This table collects calculated surface energy, band gap, ionisation energy and mean nearest-neighbour distance for 13 films with (11-20) faces. The method throughout is PBEsol+D3(BJ), and the program is SIESTA 5.4.2.

```
crystal          crystal structure   film  surface energy (J/m²)  band gap (eV)  ionisation energy (eV)  mean nearest-neighbour distance (Å)
Zn2AsBr(11-20)                 R3m  8.1 Å                  0.492          1.363                   5.207                                 2.40
KBiS2(11-20)                  R-3m  4.2 Å                  0.564          2.293                   4.330                                 2.69
RbLaF4(11-20)                 R-3m  4.2 Å                  0.577          6.410                   7.026                                 2.35
MgHgS2(11-20)                  R3m  4.1 Å                  0.594          2.575                   6.085                                 2.41
CdZnS2(11-20)                 P3m1  3.9 Å                  0.621          2.957                   6.408                                 2.32
Cd2HgS3(11-20)                P3m1  8.3 Å                  0.648          1.522                   5.766                                 2.47
ZnCdSe2(11-20)                 R3m  6.2 Å                  0.683          1.851                   5.572                                 2.47
CdS(11-20)                wurtzite  6.2 Å                  0.700          2.265                   5.996                                 2.47
LaAgF4(11-20)                 R-3m  8.3 Å                  0.760          2.618                   5.053                                 2.33
Zn3Cd2S5(11-20)                R3m  5.9 Å                  0.761          2.539                   6.165                                 2.33
In2S3(11-20)                  R-3c  6.6 Å                  0.797          0.775                   6.015                                 2.52
Sr2IN(11-20)                  R-3m  7.9 Å                  0.902          1.302                   2.472                                 2.64
MgZnO2(11-20)                 P3m1  6.5 Å                  1.754          2.323                   5.660                                 1.92
```

Broadly, the band gap moves against the mean nearest-neighbour distance: a larger mean nearest-neighbour distance mostly goes with a smaller band gap. Compare KBiS2(11-20) with Zn2AsBr(11-20): the mean nearest-neighbour distance of KBiS2(11-20) is larger (2.69 Å against 2.40 Å), while its band gap is larger (2.293 eV against 1.363 eV). This runs against the tendency. Among these crystals the band gap is largest for RbLaF4(11-20) and smallest for In2S3(11-20), with values of 6.410 eV and 0.775 eV.